Calculated band gap and lattice parameter a for crystals of space group P2/c

The numbers below are calculated, not measured: band gap and lattice parameter a for 11 crystals of space group P2/c, obtained with PBE+D3(BJ) in VASP 6.6.1. Unlike the other columns, the mean atomic mass is simply worked out from the formula.

| crystal | band gap (eV) | a (Å) | mean atomic mass (u) |
|---|---|---|---|
| ZrBr4 | 2.748 | 6.68 | 82.17 |
| TiCl4 | 2.398 | 6.11 | 37.93 |
| TiBr4 | 1.672 | 6.47 | 73.50 |
| ZrI4 | 1.719 | 7.17 | 119.76 |
| ZrCl4 | 3.587 | 6.32 | 46.60 |
| Zn2SO4 | 2.472 | 5.52 | 32.40 |
| ZrPtSe4 | 0.303 | 5.92 | 100.36 |
| ZrPtS4 | 0.877 | 5.68 | 69.09 |
| ReCl4 | 0.296 | 6.10 | 65.60 |
| HfF4 | 6.414 | 5.59 | 50.90 |
| HfI4 | 2.014 | 7.16 | 137.22 |

On the whole, mean atomic mass and lattice parameter a rise together here. Where the mean atomic mass is higher, the lattice parameter a is usually larger as well. ZrPtSe4 and ZrCl4 go against the trend. The mean atomic mass is higher for ZrPtSe4 (100.36 u versus 46.60 u), but the lattice parameter a of ZrPtSe4 (5.92 Å) is smaller than that of ZrCl4 (6.32 Å). The lattice parameter a climbs step by step along ZrCl4 6.32 Å, ZrBr4 6.68 Å, ZrI4 7.17 Å, where only one element changes down a single group.